### Calculated mean nearest-neighbour distance and formation energy of crystals of space group P3m1

This table gives calculated mean nearest-neighbour distance and formation energy for 10 crystals of space group P3m1. The method is MACE-MPA-0, and the program is MACE 0.3.16.

| crystal | mean nearest-neighbour distance (Å) | formation energy (eV/atom) |
|---|---|---|
| SiSnPb4 | 2.841 | 0.3125 |
| Si4Ge7Sn5 | 2.508 | 0.0874 |
| GePb2C | 2.442 | 0.9447 |
| Si5Sn | 2.407 | 0.0985 |
| Zn2CdS3 | 2.385 | -0.7324 |
| ZnBeSe2 | 2.313 | -0.7164 |
| AlGaSbN | 2.291 | -0.3796 |
| Al5BP6 | 2.284 | -0.4358 |
| ZrTiMo2N4 | 2.175 | -0.8794 |
| InAlN2 | 1.961 | -0.6037 |

In general, the formation energy is higher where the mean nearest-neighbour distance is larger, though not in every case. The tendency does not hold for Zn2CdS3 and Al5BP6. The mean nearest-neighbour distance of Zn2CdS3 is larger (2.385 Å against 2.284 Å), but its formation energy is lower (-0.7324 eV/atom against -0.4358 eV/atom).